# Calculated formation energy, density and volume per atom for crystals of four elements

The table lists formation energy, density and volume per atom for 10 crystals of four elements, all calculated with PBEsol in GPAW.

| crystal | formation energy (eV/atom) | density (g/cm³) | volume per atom (Å³) |
|---|---|---|---|
| La2Ru6Si3Ge (P-6m2) | −0.582 | 8.69 | 16.57 |
| BaPdPb2O4 (I4/mmm) | −1.145 | 9.10 | 16.47 |
| KLaZr2O6 (Pmm2) | −3.283 | 5.44 | 13.94 |
| CoNiAsP (Pmm2) | −0.411 | 7.28 | 12.75 |
| SrCaTa2O6 (Imm2) | −2.907 | 7.70 | 12.63 |
| TiGe2SnO6 (P4/mmm) | −1.556 | 5.60 | 12.09 |
| CoNi2Si2Ge (Pm) | −0.449 | 7.20 | 11.72 |
| ZrHfNb2N4 (P3m1) | −1.592 | 9.69 | 10.95 |
| ZrTiTa2O8 (Pmm2) | −2.857 | 8.41 | 10.35 |
| Fe2CoMo3B3 (Amm2) | −0.433 | 8.94 | 10.13 |

In volume per atom, the table spanned 10.13 Å³ (Fe2CoMo3B3) to 16.57 Å³ (La2Ru6Si3Ge). The density and the volume per atom did not follow each other in any clear way here. Density is the mean atomic mass divided by the volume per atom. With the mass in u and the volume in Å³, the quotient times 1.6605 gives g/cm³. Although BaPdPb2O4 and Fe2CoMo3B3 were close in density (9.10 g/cm³, 8.94 g/cm³), their volume per atom was not: 16.47 Å³ for BaPdPb2O4, 10.13 Å³ for Fe2CoMo3B3.